**Table: band gap and mean nearest-neighbour distance for crystals of space group P2**

This page gives calculated band gap and mean nearest-neighbour distance for 12 crystals of space group P2. The calculations were done in VASP at the PBEsol level.

```
crystal	band gap (eV)	mean nearest-neighbour distance (Å)
LiInW2O8	3.034	1.8894
ScCuW2O8	0.894	1.8987
TaAl2SbO8	3.185	1.9014
HfGe2SnO8	2.308	1.9201
LuScTaNbO8	3.697	1.9575
ZrHf2TiO8	3.020	2.0004
ZrSn3O8	2.336	2.0411
Zn6AsP2Br3	0.410	2.3643
ZrTiV4Si12	0.000	2.4928
Hf3SnS8	0.166	2.4935
Ti2Al5Pt	0.000	2.7166
InAu9Sn2	0.000	2.8555
```

The mean nearest-neighbour distance ranges from 1.8894 Å for LiInW2O8 up to 2.8555 Å for InAu9Sn2. On the whole, the mean nearest-neighbour distance and the band gap move in opposite directions: a larger mean nearest-neighbour distance tends to come with a smaller band gap. The trend breaks for LuScTaNbO8 and ScCuW2O8. LuScTaNbO8 has a mean nearest-neighbour distance of 1.9575 Å and ScCuW2O8 one of 1.8987 Å, yet the band gap is 3.697 eV for LuScTaNbO8 and 0.894 eV for ScCuW2O8, so larger for LuScTaNbO8. Compare LiInW2O8 and ScCuW2O8. Their mean nearest-neighbour distances are close, 1.8894 Å and 1.8987 Å, while their band gaps are clearly apart, 3.034 eV and 0.894 eV.

With PBEsol, calculated band gaps usually come out below measured ones.